**Crystals of space group P4/mmm compared by density of states near the Fermi level, maximum atomic spin moment and degree of spin polarisation near the Fermi level**

For 17 crystals of space group P4/mmm, the density of states near the Fermi level, maximum atomic spin moment and degree of spin polarisation near the Fermi level were calculated with RPBE using SIESTA, and the results are collected below. The crystal structures were relaxed with PBEsol before these calculations.

```json
[
  {"crystal": "Fe5Co4Ni", "DOS within 0.2 eV of the Fermi level (states/eV per atom)": 0.85, "max. spin moment of an atom (μB)": 2.80, "degree of spin polarisation (%)": 67.9},
  {"crystal": "Ca2CdNiO6", "DOS within 0.2 eV of the Fermi level (states/eV per atom)": 0.67, "max. spin moment of an atom (μB)": 0.56, "degree of spin polarisation (%)": 63.2},
  {"crystal": "Ca2NiCuO6", "DOS within 0.2 eV of the Fermi level (states/eV per atom)": 0.86, "max. spin moment of an atom (μB)": 0.37, "degree of spin polarisation (%)": 62.0},
  {"crystal": "BaTi3O6", "DOS within 0.2 eV of the Fermi level (states/eV per atom)": 0.34, "max. spin moment of an atom (μB)": 1.54, "degree of spin polarisation (%)": 56.6},
  {"crystal": "Ba2CoHgO4", "DOS within 0.2 eV of the Fermi level (states/eV per atom)": 0.33, "max. spin moment of an atom (μB)": 1.69, "degree of spin polarisation (%)": 55.5},
  {"crystal": "Ca2FeCuO4", "DOS within 0.2 eV of the Fermi level (states/eV per atom)": 0.33, "max. spin moment of an atom (μB)": 2.96, "degree of spin polarisation (%)": 55.4},
  {"crystal": "Al2FeRu", "DOS within 0.2 eV of the Fermi level (states/eV per atom)": 0.91, "max. spin moment of an atom (μB)": 0.96, "degree of spin polarisation (%)": 53.1},
  {"crystal": "Ca2MnNiO6", "DOS within 0.2 eV of the Fermi level (states/eV per atom)": 0.69, "max. spin moment of an atom (μB)": 2.23, "degree of spin polarisation (%)": 52.3},
  {"crystal": "MnAl2Ru", "DOS within 0.2 eV of the Fermi level (states/eV per atom)": 0.56, "max. spin moment of an atom (μB)": 2.39, "degree of spin polarisation (%)": 46.5},
  {"crystal": "V2FeRu", "DOS within 0.2 eV of the Fermi level (states/eV per atom)": 1.16, "max. spin moment of an atom (μB)": 1.44, "degree of spin polarisation (%)": 40.7},
  {"crystal": "Mn2CdSi", "DOS within 0.2 eV of the Fermi level (states/eV per atom)": 0.55, "max. spin moment of an atom (μB)": 2.32, "degree of spin polarisation (%)": 39.6},
  {"crystal": "Ta2FeRu", "DOS within 0.2 eV of the Fermi level (states/eV per atom)": 0.65, "max. spin moment of an atom (μB)": 1.52, "degree of spin polarisation (%)": 37.7},
  {"crystal": "Nb2FeRu", "DOS within 0.2 eV of the Fermi level (states/eV per atom)": 0.80, "max. spin moment of an atom (μB)": 1.65, "degree of spin polarisation (%)": 31.5},
  {"crystal": "ScInCo6N2", "DOS within 0.2 eV of the Fermi level (states/eV per atom)": 0.55, "max. spin moment of an atom (μB)": 0.95, "degree of spin polarisation (%)": 26.5},
  {"crystal": "MnFePd6", "DOS within 0.2 eV of the Fermi level (states/eV per atom)": 0.69, "max. spin moment of an atom (μB)": 4.02, "degree of spin polarisation (%)": 21.3},
  {"crystal": "CsGaRe2O6", "DOS within 0.2 eV of the Fermi level (states/eV per atom)": 0.56, "max. spin moment of an atom (μB)": 0.13, "degree of spin polarisation (%)": 20.5},
  {"crystal": "HfRuSn2O6", "DOS within 0.2 eV of the Fermi level (states/eV per atom)": 0.35, "max. spin moment of an atom (μB)": 0.87, "degree of spin polarisation (%)": 2.9}
]
```

Sorting the crystals by density of states near the Fermi level does not bring any clear order into the maximum atomic spin moment.